Using PBEsol in the unnamed code, density of states near the Fermi level and maximum shift of a host atom were calculated for 12 boron interstitials, and the table gives the results.

| crystal | crystal structure | defect | DOS within 0.4 eV of the Fermi level (states/eV per atom) | max. shift of a host atom (Å) |
|---|---|---|---|---|
| ZrH2 | I4/mmm | B interstitial, cell of 25 atoms | 0.3 | 0.09 |
| Cu4Pd | I4/m | B interstitial, cell of 31 atoms | 0.3 | 0.13 |
| FeNi | P4/mmm | B interstitial, cell of 33 atoms | 0.8 | 0.14 |
| TiSe | NiAs type | B interstitial, cell of 37 atoms | 0.6 | 0.19 |
| LiZnPt6 | P4/mmm | B interstitial, cell of 33 atoms | 0.7 | 0.25 |
| AlNi7 | Fm-3m | B interstitial, cell of 33 atoms | 1.2 | 0.32 |
| Al4CoNi3 | Im-3m | B interstitial, cell of 33 atoms | 0.5 | 0.37 |
| ThAlRh | P-62m | B interstitial, cell of 28 atoms | 0.6 | 0.42 |
| Be | hcp | B interstitial, cell of 73 atoms | 0.1 | 0.44 |
| ZrHfCN | P4/mmm | B interstitial, cell of 33 atoms | 0.2 | 0.45 |
| TaV4Mo | F-43m | B interstitial, cell of 25 atoms | 0.7 | 0.49 |
| Li | fcc | B interstitial, cell of 37 atoms | 0.5 | 0.69 |

With 0.69 Å, the B interstitial in Li has the largest maximum shift of a host atom in the table, while the B interstitial in ZrH2 has the smallest, 0.09 Å. No clear link between the maximum shift of a host atom and the density of states near the Fermi level can be seen here.